Results for tantalum-doped crystals: change in volume per atom, distance to the site's neighbours and substitution energy

The table below lists the change in volume per atom, distance to the site's neighbours and substitution energy of 6 tantalum-doped crystals. All values were calculated with PET-MAD-S 1.6+D3(BJ) in UPET.

| crystal | crystal structure | defect | change in volume (%) | mean distance to neighbours (Å) | substitution energy (eV) |
|---|---|---|---|---|---|
| Ba2HfPbO6 | Fm-3m | Ta-doped, cell of 40 atoms | -1.52 | 2.0184 | -7.884 |
| Zr2TiSe4S2 | P3m1 | Ta-doped, cell of 36 atoms | -1.39 | 2.5927 | 1.832 |
| Zr2HfSe6 | C2/m | Ta-doped, cell of 36 atoms | -0.98 | 2.5937 | 1.956 |
| SnO2 | P4_2/mnm | Ta-doped, cell of 24 atoms | -0.33 | 1.9990 | -3.670 |
| NbS3 | P-1 | Ta-doped, cell of 32 atoms | -0.13 | 2.5448 | 0.131 |
| W3SeS5 | Cm | Ta-doped, cell of 27 atoms | 0.71 | 2.4625 | -1.103 |

The distance to the site's neighbours ranges from 1.9990 Å for Ta-doped SnO2 to 2.5937 Å for Ta-doped Zr2HfSe6. Crystals with a larger distance to the site's neighbours generally have a higher substitution energy as well, although the relation is not strict. A counterexample is provided by Ta-doped Ba2HfPbO6 and Ta-doped SnO2. With a distance to the site's neighbours of 2.0184 Å, Ta-doped Ba2HfPbO6 exceeds the 1.9990 Å of Ta-doped SnO2 in this respect, yet its substitution energy is lower: -7.884 eV, as opposed to -3.670 eV for Ta-doped SnO2. Among the crystals in the table, 3 contain selenium. Their mean distance to the site's neighbours is 2.5496 Å, compared with 2.1874 Å for the remainder. Ta-doped Ba2HfPbO6 and Ta-doped SnO2 have nearly the same distance to the site's neighbours, 2.0184 Å and 1.9990 Å, yet their substitution energies differ clearly, at -7.884 eV and -3.670 eV.

All defects considered are neutral, with energies given relative to the pure elements as the source and sink of atoms.